Using Quantum ESPRESSO at the PBEsol level, we calculated the mean nearest-neighbour distance, electron affinity, band gap and ionisation energy of 12 films that contain nitrogen. The values are listed below.

```
crystal              crystal structure                    film  mean nearest-neighbour distance (Å)  electron affinity (eV)  band gap (eV)  ionisation energy (eV)
BN(110)                    zinc blende                   6.4 Å                               1.5062                   4.432           2.13                     6.6
B4PN3(010)                          Cm                   6.8 Å                               1.5642                   3.619           2.01                     5.6
Al2B2PN3(010)                       Cm                   6.7 Å                               1.5992                   3.334           1.64                     5.0
GaBN2(11-20)                       R3m                   7.2 Å                               1.6052                   3.356           1.81                     5.2
TiSiN2O(010)                        Cc                   5.8 Å                               1.6879                   3.284           1.98                     5.3
AlN(110)                   zinc blende                   7.7 Å                               1.8436                   3.203           2.33                     5.5
Al5Ga2In3N10(11-20)                  –  8 Å, Ga at the surface                               1.9020                   4.355           1.29                     5.6
TaNO(100)                         C2/m                   6.2 Å                               1.9536                   5.038           2.37                     7.4
ScAlGaN3(110)                     I4mm                   6.5 Å                               2.0290                   2.698           1.51                     4.2
LaTaN2O(110)                      Fmmm                   8.4 Å                               2.0613                   3.611           1.13                     4.7
Sc2GaN3(001)                    I4/mmm                  13.2 Å                               2.1169                   3.318           0.20                     3.5
Sr2IN(11-20)                      R-3m                   7.9 Å                               2.6405                   1.894           1.01                     2.9
```

Crystals with a larger band gap tend to have a higher ionisation energy as well, although the trend is not perfect. The trend does not hold everywhere. Compare GaBN2(11-20) and Al5Ga2In3N10(11-20), with a band gap of 1.81 eV and 1.29 eV respectively. Although GaBN2(11-20) has the larger band gap, its ionisation energy of 5.2 eV is lower than the 5.6 eV found for Al5Ga2In3N10(11-20). The band gap hardly distinguishes AlN(110) from TaNO(100), with 2.33 eV against 2.37 eV. The ionisation energy, by contrast, is 5.5 eV for AlN(110) and 7.4 eV for TaNO(100). The mean band gap is 1.20 eV among the 4 crystals that contain gallium and 1.82 eV among the remainder.